This table lists the formation energy, shear modulus and longitudinal speed of sound of 13 crystals that contain gallium. All values were calculated with SevenNet-0 in SevenNet 0.13.0.

| crystal | formation energy (eV/atom) | shear modulus (GPa) | longitudinal speed of sound (km/s) |
|---|---|---|---|
| Ga2O3 (R-3c) | −1.85 | 76.43 | 7.0 |
| ScGaO3 (C2/m) | −2.75 | 59.44 | 7.0 |
| AlGa2F9 (P-3m1) | −2.87 | 58.26 | 7.4 |
| AlGa2Cu3O6 (C2/m) | −1.61 | 53.62 | 6.3 |
| Mg2Ti3GaO8 (R-3m) | −2.69 | 53.00 | 7.3 |
| Ga2Cu2Se3S (I4/mmm) | −0.21 | 37.66 | 4.6 |
| HfZn3Ga3 (R-3m) | −0.16 | 29.12 | 3.9 |
| Ga3InAs4 (P-43m) | −0.31 | 22.81 | 4.0 |
| GaIn4As4P (Imm2) | −0.24 | 20.30 | 3.8 |
| GaInAsN (I2_12_12_1) | −0.01 | 18.22 | 3.9 |
| Li2Ga2TeS3 (C2) | −0.91 | 14.75 | 4.0 |
| AlGa3Te2Se2S2 (P1) | −0.64 | 12.34 | 2.9 |
| GaBiO4 (P3_121) | −1.05 | 5.45 | 2.1 |

- The longitudinal speed of sound ranges from 2.1 km/s for GaBiO4 to 7.4 km/s for AlGa2F9.
- As a rule, the shear modulus is higher where the longitudinal speed of sound is higher. This is a tendency, not a strict law.
- Compare AlGa2F9 with Ga2O3. Although AlGa2F9 has the higher longitudinal speed of sound (7.4 km/s, against 7.0 km/s), its shear modulus of 58.26 GPa is lower than the 76.43 GPa of Ga2O3.
- Compare Li2Ga2TeS3 with HfZn3Ga3 as well: Li2Ga2TeS3 has the higher longitudinal speed of sound of the two, 4.0 km/s against 3.9 km/s, and still its shear modulus, 14.75 GPa, is lower than the 29.12 GPa found for HfZn3Ga3.